# Table of electron affinity, minimum direct gap and ionisation energy for films that contain oxygen

I calculated the electron affinity, minimum direct gap and ionisation energy for 9 films that contain oxygen with BLYP, using SIESTA 5.4.2, and list the results below. All structures used here had first been relaxed with PBEsol.

| crystal | crystal structure | film | electron affinity (eV) | minimum direct gap (eV) | ionisation energy (eV) |
|---|---|---|---|---|---|
| Ag2O(111) | Pn-3m | 5.4 Å | 4.344 | 0.779 | 5.123 |
| TiO2(001) | I4_1/amd | 9.6 Å | 4.259 | 1.835 | 5.710 |
| Ga2O3(0001) | R-3c | 6.7 Å | 3.815 | 3.228 | 6.950 |
| NbGaO4(100) | I-4m2 | 3.8 Å | 3.730 | 4.037 | 7.618 |
| YTaO4(010) | P2/c | 16.3 Å | 3.137 | 4.223 | 7.228 |
| Ti2O3(10-11) | R-3c | 4.2 Å | 2.830 | 0.336 | 3.163 |
| ZrTiPb2O6(010) | Amm2 | 8.0 Å | 2.228 | 2.913 | 5.029 |
| TaNO(010) | P2_1/c | 5.0 Å | 2.163 | 0.757 | 2.896 |
| HfO2(110) | I4_1/amd | 4.2 Å | 2.046 | 2.893 | 4.926 |

The minimum direct gap is largest for YTaO4(010) and smallest for Ti2O3(10-11). As a rule, a higher ionisation energy goes with a larger minimum direct gap in this table, with some exceptions.

Ag2O(111) goes against this. Its ionisation energy is higher than that of HfO2(110) (5.123 eV against 4.926 eV), yet its minimum direct gap is smaller (0.779 eV against 2.893 eV). Although the ionisation energy of Ag2O(111) (5.123 eV) is close to that of ZrTiPb2O6(010) (5.029 eV), their values of minimum direct gap, 0.779 eV and 2.913 eV, are well separated.